Here are 11 point defects in crystals that contain palladium, and for each one we've got the substitution energy, distance to the site's neighbours and change in volume per atom, computed with MACE-MPA-0 using MACE.

```json
[
  {"crystal": "CaPd2", "crystal structure": "cubic Laves", "defect": "Cd-doped, cell of 24 atoms", "substitution energy (eV)": 0.07, "mean distance to neighbours (Å)": 2.751, "change in volume (%)": 1.59},
  {"crystal": "PdPtSi2", "crystal structure": "P4mm", "defect": "As-doped, cell of 32 atoms", "substitution energy (eV)": 0.88, "mean distance to neighbours (Å)": 2.586, "change in volume (%)": 1.10},
  {"crystal": "AuPd", "crystal structure": "R-3m", "defect": "In-doped, cell of 32 atoms", "substitution energy (eV)": -1.33, "mean distance to neighbours (Å)": 2.892, "change in volume (%)": 0.83},
  {"crystal": "AlPd", "crystal structure": "CsCl type", "defect": "Au-doped, cell of 32 atoms", "substitution energy (eV)": 1.13, "mean distance to neighbours (Å)": 2.694, "change in volume (%)": 0.70},
  {"crystal": "V3Pd", "crystal structure": "Pm-3n", "defect": "Mo-doped, cell of 32 atoms", "substitution energy (eV)": 0.13, "mean distance to neighbours (Å)": 2.811, "change in volume (%)": 0.66},
  {"crystal": "Pd", "crystal structure": "fcc", "defect": "Ag-doped, cell of 27 atoms", "substitution energy (eV)": -0.02, "mean distance to neighbours (Å)": 2.812, "change in volume (%)": 0.56},
  {"crystal": "LiTlPd2", "crystal structure": "I4/mmm", "defect": "Pb-doped, cell of 32 atoms", "substitution energy (eV)": -0.13, "mean distance to neighbours (Å)": 2.879, "change in volume (%)": 0.24},
  {"crystal": "BaPd2", "crystal structure": "cubic Laves", "defect": "Au-doped, cell of 24 atoms", "substitution energy (eV)": -0.23, "mean distance to neighbours (Å)": 2.883, "change in volume (%)": 0.20},
  {"crystal": "Pd2Ir", "crystal structure": "CdI2 type", "defect": "Cu-doped, cell of 27 atoms", "substitution energy (eV)": -0.17, "mean distance to neighbours (Å)": 2.749, "change in volume (%)": -0.20},
  {"crystal": "Pd3PtTe4Se4", "crystal structure": "P3m1", "defect": "S-doped, cell of 36 atoms", "substitution energy (eV)": 0.29, "mean distance to neighbours (Å)": 2.494, "change in volume (%)": -0.58},
  {"crystal": "Ti2PdPt9", "crystal structure": "P4/mmm", "defect": "Ni-doped, cell of 24 atoms", "substitution energy (eV)": 0.40, "mean distance to neighbours (Å)": 2.763, "change in volume (%)": -1.09}
]
```

The highest substitution energy in the table belongs to Au-doped AlPd, at 1.13 eV, and the lowest to In-doped AuPd, at −1.33 eV. Substitution energy and distance to the site's neighbours mostly pull in opposite directions in this table. It doesn't hold for Mo-doped V3Pd compared with Cu-doped Pd2Ir. Its substitution energy is higher (0.13 eV against −0.17 eV), yet its distance to the site's neighbours, at 2.811 Å, is larger than that of Cu-doped Pd2Ir, at 2.749 Å. Compare Au-doped AlPd with S-doped Pd3PtTe4Se4 as well: Au-doped AlPd has a higher substitution energy, 1.13 eV against 0.29 eV, and still its distance to the site's neighbours of 2.694 Å is larger than the 2.494 Å we get for S-doped Pd3PtTe4Se4. The 3 crystals that contain platinum have a mean substitution energy of 0.52 eV, the rest −0.07 eV. A note on the defects: they are neutral, and the energies assume atoms are exchanged with the pure elements.